### The mean nearest-neighbour distance and minimum direct gap of films with (10-10) faces

We calculated the mean nearest-neighbour distance and minimum direct gap of 10 films with (10-10) faces. The calculations used PBE and were run in GPAW.

| crystal | crystal structure | film | mean nearest-neighbour distance (Å) | minimum direct gap (eV) |
|---|---|---|---|---|
| BN(10-10) | wurtzite | 6.6 Å | 1.4227 | 4.61 |
| Zn2SeS(10-10) | P6_3mc | 3.4 Å | 2.2947 | 2.23 |
| Mg3Cd3Te2SeS3(10-10) | P31m | 6.5 Å | 2.5129 | 2.15 |
| CdS(10-10) | wurtzite | 7.3 Å | 2.4787 | 1.60 |
| BP(10-10) | wurtzite | 11.1 Å | 1.9230 | 1.51 |
| CuI(10-10) | wurtzite | 14.9 Å | 2.5999 | 1.35 |
| GaAs(10-10) | wurtzite | 10.5 Å | 2.4622 | 0.87 |
| KAlMo2O8(10-10) | P-3m1 | 9.7 Å | 1.8170 | 0.73 |
| AlIn5N6(10-10) | P31m | 10.5 Å | 2.0402 | 0.58 |
| VGaC2(10-10) | P6_3mc | 11.4 Å | 1.9020 | 0.22 |

CuI(10-10) has the largest mean nearest-neighbour distance in the table, 2.5999 Å. BN(10-10) has the smallest, 1.4227 Å. Across these crystals, the minimum direct gap says little about the mean nearest-neighbour distance.